The table below has 8 films with (100) faces that contain oxygen in it. The columns are ionisation energy and electron affinity. None of it is measured. It all comes from PBEsol runs in SIESTA.

\begin{tabular}{lrrrr}
\hline
crystal & crystal structure & film & ionisation energy (eV) & electron affinity (eV) \\
\hline
CsCuO(100) & Cmcm & 8.9 Å & 2.204 & 1.2 \\
MgZn3O4(100) & Imm2 & 8.6 Å & 5.127 & 3.7 \\
KLaHf2O6(100) & I-42m & 11.4 Å & 5.812 & 2.0 \\
Hf2Ti2SeO7(100) & – & 12 Å, Se at the surface & 5.972 & 4.7 \\
HfO2(100) & I4\_1/amd & 6.0 Å & 6.386 & 2.5 \\
ZrO2(100) & Pca2\_1 & 10.5 Å & 7.212 & 3.7 \\
TiO2(100) & P4\_2/mnm & 9.2 Å & 7.566 & 5.2 \\
SnO2(100) & Pbcn & 4.8 Å & 7.659 & 6.6 \\
\hline
\end{tabular}

Put the electron affinity next to the ionisation energy. Mostly, when one goes up, so does the other. The trend isn't perfect. Compare MgZn3O4(100) with HfO2(100). Electron affinity: 3.7 eV and 2.5 eV. Ionisation energy: 5.127 eV and 6.386 eV. So MgZn3O4(100) has the larger electron affinity, but its ionisation energy is lower.